## Point defects in crystals that contain zinc: calculated defect formation energy, outward shift of the neighbours and maximum shift of a host atom

Below are defect formation energy, outward shift of the neighbours and maximum shift of a host atom of 12 point defects in crystals that contain zinc. They come from PBE calculations run in VASP 6.6.1.

| crystal | crystal structure | defect | defect formation energy (eV) | mean outward shift of neighbours (Å) | max. shift of a host atom (Å) |
|---|---|---|---|---|---|
| Zn3Te2Se | P3m1 | Se-on-Te antisite (site 1 of 2), cell of 24 atoms | −0.44 | −0.1 | 0.15 |
| ZnSnN2 | R3m | Zn-on-Sn antisite, cell of 28 atoms | 0.89 | 0.0 | 0.06 |
| Mg5ZnO6 | C2/m | O vacancy (next to 6 Mg), cell of 23 atoms | 6.66 | 0.0 | 0.02 |
| BaSrZn2Ge2 | P-6m2 | Ba vacancy, cell of 23 atoms | 2.78 | 0.0 | 0.07 |
| ZnBe4Cu | F-43m | Cu-on-Zn antisite, cell of 48 atoms | −0.65 | 0.0 | 0.03 |
| MgZn2O3 | Cmc2_1 | O vacancy (next to 4 Zn), cell of 23 atoms | 3.80 | −0.2 | 0.22 |
| Mg5Zn3O8 | C2/m | Mg-on-Zn antisite (site 1 of 2), cell of 32 atoms | −2.89 | 0.0 | 0.03 |
| ZnFe2O4 | I4_1/amd | Fe-on-Zn antisite, cell of 28 atoms | 0.26 | −0.1 | 0.12 |
| MgZnGe2O6 | Pmc2_1 | Mg-on-Zn antisite, cell of 40 atoms | −2.86 | 0.0 | 0.09 |
| MgZnO2 | R-3m | Zn vacancy, −1.6% biaxial strain in the (0001) plane, cell of 27 atoms | 4.59 | 0.1 | 0.13 |
| CdZnS2 | P3m1 | Cd vacancy (site 4 of 4), cell of 47 atoms | 3.70 | −0.2 | 0.22 |
| Zn4CdSeS4 | R3m | S vacancy (site 1 of 4), cell of 29 atoms | 3.50 | −0.2 | 0.62 |

Crystals with a larger maximum shift of a host atom mostly have a smaller outward shift of the neighbours. One exception involves the Zn vacancy in MgZnO2 and the Zn-on-Sn antisite in ZnSnN2. Of the two, the Zn vacancy in MgZnO2 has the larger maximum shift of a host atom, 0.13 Å to 0.06 Å. Its outward shift of the neighbours, at 0.1 Å, is larger than the 0.0 Å of the Zn-on-Sn antisite in ZnSnN2. For the maximum shift of a host atom, the O vacancy in Mg5ZnO6 marks the low end of the table and the S vacancy in Zn4CdSeS4 the high end. The defects are neutral. Their energies are for atoms exchanged with the pure elements.